**Computed surface energy, density of states near the Fermi level and mean nearest-neighbour distance for a set of films with (110) faces that contain nitrogen**

Calculations with PBE in CP2K gave the surface energy, density of states near the Fermi level and mean nearest-neighbour distance of 7 films with (110) faces that contain nitrogen, which the table reports.

| crystal | crystal structure | film | surface energy (J/m²) | DOS within 0.2 eV of the Fermi level (states/eV per atom) | mean nearest-neighbour distance (Å) |
|---|---|---|---|---|---|
| Ti2N(110) | I4_1/amd | 7.3 Å | 2.71 | 0.919 | 2.01 |
| ZrTiN2(110) | P4/mmm | 8.9 Å | 1.26 | 0.489 | 2.13 |
| Ti2CN(110) | P4/mmm | 10.6 Å | 1.46 | 0.319 | 2.08 |
| V2N(110) | I4_1/amd | 5.6 Å | 2.70 | 1.045 | 1.91 |
| VN(110) | zinc blende | 10.8 Å | 1.41 | 0.837 | 1.87 |
| HfTiCN(110) | P4/mmm | 4.5 Å | 1.59 | 0.331 | 2.14 |
| TiN(110) | rock salt | 6.0 Å | 2.72 | 0.520 | 2.01 |

In most cases, a larger mean nearest-neighbour distance goes with a lower density of states near the Fermi level. Ti2N(110) and VN(110) depart from this tendency. The mean nearest-neighbour distance of Ti2N(110) is larger (2.01 Å against 1.87 Å), but its density of states near the Fermi level is higher (0.919 states/eV per atom against 0.837 states/eV per atom). In the table, the mean nearest-neighbour distance of HfTiCN(110) (2.14 Å) is the largest, and that of VN(110) (1.87 Å) the smallest.